### Table of crystals of two elements with maximum atomic spin moment, transverse speed of sound and Young's modulus

What follows is a table of 8 crystals of two elements. The maximum atomic spin moment, transverse speed of sound and Young's modulus in it were calculated at the PBE level with VASP.

| crystal | max. spin moment of an atom (μB) | transverse speed of sound (km/s) | Young's modulus (GPa) |
|---|---|---|---|
| NiIr3 (Cu3Au type) | 0.7 | 2.827 | 392 |
| MnCo3 (Pmmm) | 1.5 | 3.538 | 279 |
| TaFe3 (Fm-3m) | 2.6 | 2.721 | 222 |
| HfMn (CsCl type) | 0.9 | 2.307 | 171 |
| MnCu3 (Cu3Au type) | 3.7 | 2.441 | 127 |
| FeCu3 (Cu3Au type) | 2.6 | 1.775 | 75 |
| MnF2 (rutile) | 4.5 | 2.666 | 74 |
| MnTe (rock salt) | 4.1 | 2.121 | 71 |

There is a general tendency for the maximum atomic spin moment to be smaller when the Young's modulus is higher, but it is a tendency, not a strict rule. MnCo3 and HfMn go against the trend. The Young's modulus is higher for MnCo3 (279 GPa versus 171 GPa), but the maximum atomic spin moment of MnCo3 (1.5 μB) is larger than that of HfMn (0.9 μB). The largest maximum atomic spin moment in the table belongs to MnF2 (4.5 μB). The smallest belongs to NiIr3 (0.7 μB).